Here we compare 21 crystals of the NiAs type. We calculate their densities of states near the Fermi level with LDA, using FLEUR MaX-R8.1. Before these calculations, we relax the crystal structures with PBEsol. The formula gives the mean atomic mass directly, independent of the calculations.

| crystal | DOS within 0.2 eV of the Fermi level (states/eV per atom) | mean atomic mass (u) |
|---|---|---|
| PtBi | 0.457 | 202.03 |
| HgTe | 0.432 | 164.09 |
| InBi | 0.601 | 161.90 |
| IrSn | 0.390 | 155.47 |
| CdAu | 0.262 | 154.69 |
| HfN | 0.255 | 96.25 |
| NiSb | 0.522 | 90.23 |
| CrTe | 0.787 | 89.80 |
| CrSb | 0.676 | 86.88 |
| TiSb | 0.918 | 84.81 |
| CoAg | 1.290 | 83.40 |
| PdS | 0.499 | 69.24 |
| CrSe | 0.871 | 65.48 |
| RhB | 0.128 | 56.86 |
| MoC | 0.373 | 53.98 |
| NbN | 0.203 | 53.46 |
| NbC | 0.479 | 52.46 |
| SiGe | 0.365 | 50.36 |
| CrS | 1.002 | 42.03 |
| MnSi | 0.956 | 41.51 |
| SiC | 0.119 | 20.05 |

CoAg has the highest density of states near the Fermi level in the table, 1.290 states/eV per atom, and SiC has the lowest density of states near the Fermi level, 0.119 states/eV per atom. The mean atomic mass does not follow the density of states near the Fermi level in any clear way across these crystals. If we take the 4 crystals that contain chromium, their density of states near the Fermi level averages 0.834 states/eV per atom. The rest average 0.485 states/eV per atom.